**Crystals that contain selenium: density of states near the Fermi level, mean nearest-neighbour distance, net spin moment per atom and formation energy**

Below are the density of states near the Fermi level, mean nearest-neighbour distance, net spin moment per atom and formation energy of 8 crystals that contain selenium, each calculated with PBE+D3(BJ) using GPAW 26.7.0.

```
crystal     structure  DOS within 0.2 eV of the Fermi level (states/eV per atom)  mean nearest-neighbour distance (Å)  net moment per atom (μB)  formation energy (eV/atom)
Fe4Te3Se         P4mm                                                       0.65                               2.4954                      0.97                     -0.1067
YMoSe3           P3m1                                                       0.49                               2.5523                      0.25                     -0.7856
HfTaVSe6           R3                                                       0.46                               2.5613                      0.19                     -0.9146
Cr4Te3Se         P4mm                                                       0.75                               2.5116                      0.17                     -0.0194
V3Se2S4         P-3m1                                                       0.63                               2.3683                      0.15                     -0.8874
Hf2VTe3Se3       P3m1                                                       0.43                               2.6761                      0.13                     -0.8468
Ti2VSe4S2        P3m1                                                       0.36                               2.4622                      0.11                     -1.0659
VGaSe2S2           Pm                                                       0.48                               2.3925                      0.05                     -0.5634
```

The highest density of states near the Fermi level in the table belongs to Cr4Te3Se, at 0.75 states/eV per atom, and the lowest to Ti2VSe4S2, at 0.36 states/eV per atom. As a rule, the density of states near the Fermi level is higher where the formation energy is higher, with some exceptions. I note an exception in VGaSe2S2 and V3Se2S4. The formation energy is -0.5634 eV/atom for VGaSe2S2 and -0.8874 eV/atom for V3Se2S4, and the density of states near the Fermi level is 0.48 states/eV per atom and 0.63 states/eV per atom, so the density of states near the Fermi level of VGaSe2S2 is lower. Mean density of states near the Fermi level: 0.47 states/eV per atom for the 5 crystals that contain vanadium, 0.63 states/eV per atom for all others. I cannot tell from these calculations whether all the crystals listed can be made. Some of them exist only on paper.